### Formation energy, minimum direct gap and effective electron mass for a set of crystals that contain magnesium

The table lists the formation energy, minimum direct gap and effective electron mass of 19 crystals that contain magnesium, calculated with LDA in CP2K 2026.2.

| crystal | formation energy (eV/atom) | minimum direct gap (eV) | electron mass (mₑ) |
|---|---|---|---|
| MgCd2HgSe4 (I-42m) | -0.599 | 0.474 | 0.05 |
| Mg2Zn2CdTe5 (I-4m2) | -0.555 | 1.362 | 0.11 |
| MgZnSe2 (P3m1) | -0.900 | 1.457 | 0.12 |
| MgHgS2 (P-4m2) | -0.845 | 0.967 | 0.13 |
| MgZnSe2 (Pmc2_1) | -0.907 | 1.681 | 0.13 |
| MgGeN2 (R3m) | -0.657 | 0.395 | 0.14 |
| Na2MgSe2 (Ibam) | -1.093 | 1.921 | 0.19 |
| Mg2ZnCdO4 (P3m1) | -2.024 | 0.842 | 0.21 |
| MgCdO2 (P4/nmm) | -1.931 | 1.520 | 0.22 |
| Mg6ZnCdSe8 (C2/m) | -1.003 | 0.440 | 0.22 |
| CsKMgTe2 (P-4m2) | -0.713 | 1.422 | 0.28 |
| MgSnO3 (R-3) | -2.278 | 3.005 | 0.29 |
| Mg3ZnS4 (R-3m) | -1.300 | 1.821 | 0.30 |
| MgAlGaO4 (R3m) | -2.618 | 2.970 | 0.31 |
| MgScGaO4 (Imma) | -2.948 | 3.352 | 0.34 |
| CsKMgSe2 (P-4m2) | -0.829 | 1.718 | 0.40 |
| Ca3MgC4N8 (R-3m) | -1.027 | 3.641 | 0.59 |
| CsKMgS2 (P-4m2) | -0.912 | 2.200 | 0.69 |
| CaMgHN (I4_1md) | -0.781 | 1.534 | 0.70 |

The largest effective electron mass belongs to CaMgHN, at 0.70 mₑ, and the smallest effective electron mass to MgCd2HgSe4, at 0.05 mₑ. As a tendency, the effective electron mass is larger where the minimum direct gap is larger. MgSnO3 and CaMgHN go against it. Although the minimum direct gap of MgSnO3 (3.005 eV) is larger than that of CaMgHN (1.534 eV), its effective electron mass (0.29 mₑ) is smaller than the 0.70 mₑ of CaMgHN. MgCdO2 and CaMgHN have nearly the same minimum direct gap (1.520 eV and 1.534 eV), but their effective electron mass differs clearly: 0.22 mₑ against 0.70 mₑ. Some of these crystals exist only on paper, and calculations like these do not show which can be made.